**Calculated longitudinal speed of sound and volume per atom for crystals of space group Pm-3m**

In this section we compare 20 crystals of space group Pm-3m. With PET-OMAD-S in UPET 0.3.1, we calculate their longitudinal speed of sound and volume per atom, which the table lists.

```
crystal   longitudinal speed of sound (km/s)  volume per atom (Å³)
RbK3I4                                 2.320                44.444
Cs3RbBr4                               2.340                45.061
Rb4I3F                                 2.438                44.241
KNa3I4                                 2.579                35.867
K3LiI4                                 2.580                39.565
RbAg3Br4                               2.889                26.700
Ba3PbTe4                               2.995                39.930
Rb3AgCl4                               3.082                30.904
Li4I3Cl                                3.448                23.699
HgPb3F8                                3.523                16.269
La4P3Te                                4.331                28.494
Ba3MgS4                                4.588                29.266
Sr3CaS4                                5.310                25.620
Ti3PbB                                 5.366                16.052
YIn3N4                                 6.143                13.116
Ta3NbC4                                6.197                10.960
Hf3NbC4                                6.292                11.885
CoNi3Si8                               7.212                12.829
Zr3TaC4                                7.230                12.168
HfTi3C4                                7.551                10.591
```

HfTi3C4 has the highest longitudinal speed of sound in the table (7.551 km/s), and RbK3I4 has the lowest longitudinal speed of sound (2.320 km/s). Crystals with a higher longitudinal speed of sound tend to have a smaller volume per atom. The trend breaks for Ba3MgS4 and Li4I3Cl. Although the longitudinal speed of sound of Ba3MgS4 is higher (4.588 km/s, compared with 3.448 km/s for Li4I3Cl), the volume per atom of Ba3MgS4 is larger (29.266 Å³, compared with 23.699 Å³). Averaged over the 4 crystals that contain carbon, the longitudinal speed of sound is 6.817 km/s. For the remaining crystals, the mean is 3.821 km/s.